The 6 crystals with the bcc structure in the table come with their shear modulus, mean nearest-neighbour distance, elastic constant C11 and bulk modulus. These are MEAM results from LAMMPS.

```
crystal  shear modulus (GPa)  mean nearest-neighbour distance (Å)  C11 (GPa)  bulk modulus (GPa)
Co                     79.22                                 2.43     240.71              196.86
Fe                     86.20                                 2.48     242.34              173.44
Cr                    124.31                                 2.50     344.09              191.44
V                      52.25                                 2.60     233.04              158.85
Nb                     31.96                                 2.86     243.09              173.12
Mg                     18.68                                 3.10      46.78               37.50
```

Crystals with a higher bulk modulus mostly have a smaller mean nearest-neighbour distance. Cr breaks the pattern when set beside Fe. Its bulk modulus is higher (191.44 GPa against 173.44 GPa). Its mean nearest-neighbour distance, however, is larger (2.50 Å against 2.48 Å). The mean nearest-neighbour distance ranges from 2.43 Å for Co to 3.10 Å for Mg.